GPAW 26.7.0 was used with PBE to calculate the density of states near the Fermi level and work function of the 7 films that contain gold tabulated below.

```
crystal          crystal structure                     film  DOS within 0.2 eV of the Fermi level (states/eV per atom)  work function (eV)
AgAu2(0001)                      –   7 Å, Au at the surface                                                       0.30                5.03
AlAu4(311)                       –  12 Å, Al at the surface                                                       0.34                4.60
InAgAu3(11-20)                P3m1                    6.9 Å                                                       0.41                4.59
CuAuSb(100)                      –   8 Å, Au at the surface                                                       0.32                4.47
LuAu(110)                CsCl type                   15.0 Å                                                       0.63                3.60
Sc2Nb2AgAu(010)                 Cm                    7.6 Å                                                       0.94                3.57
Mg3Au(0001)                      –   8 Å, Mg at the surface                                                       0.42                3.30
```

Sorting the table by work function shows that the density of states near the Fermi level is mostly lower where the work function is larger, though not in every case. One counter-example is AlAu4(311), whose work function of 4.60 eV is larger than the 4.47 eV of CuAuSb(100). Even so, its density of states near the Fermi level is higher, at 0.34 states/eV per atom compared with 0.32 states/eV per atom. Across the set, work function ranges from 3.30 eV for Mg3Au(0001) to 5.03 eV for AgAu2(0001).